The table below lists the minimum optical phonon frequency and effective hole mass of 18 crystals that contain oxygen, all calculated with PBE in Quantum ESPRESSO 7.5.

| crystal | min. optical phonon at Γ (cm⁻¹) | hole mass (mₑ) |
|---|---|---|
| KLi7O4 (P-43m) | -127 | 3.4 |
| MgV2O6 (C2/m) | 79 | 3.2 |
| NaO (Immm) | 174 | 2.9 |
| CsLiTeO4 (I-4) | 63 | 2.9 |
| ZrSiO4 (I4_1/amd) | 138 | 2.5 |
| Zr2HfSiO8 (Cmm2) | -37 | 2.4 |
| SiCO4 (C222_1) | 99 | 2.0 |
| TiO2 (Pnma) | 24 | 2.0 |
| LiNbO3 (R-3) | 163 | 1.9 |
| Li7AgO4 (P-43m) | -79 | 1.9 |
| ScSbO4 (Cmmm) | 123 | 1.7 |
| TiO2 (Pbcn) | 130 | 1.5 |
| LuBiO3 (P3m1) | 76 | 0.5 |
| MgZn4CdO6 (Cm) | 86 | 0.5 |
| NbNO (I4_1md) | 71 | 0.5 |
| HfTiPb2O6 (Fm-3m) | -127 | 0.5 |
| LaZnPO (P4/nmm) | 58 | 0.4 |
| Sr2TeO (R-3m) | 84 | 0.4 |

Knowing the minimum optical phonon frequency of a crystal here tells us little about its effective hole mass.

The phonon table follows a common convention: it writes imaginary frequencies as negative values. Any such value signals that the structure is not stable as it stands.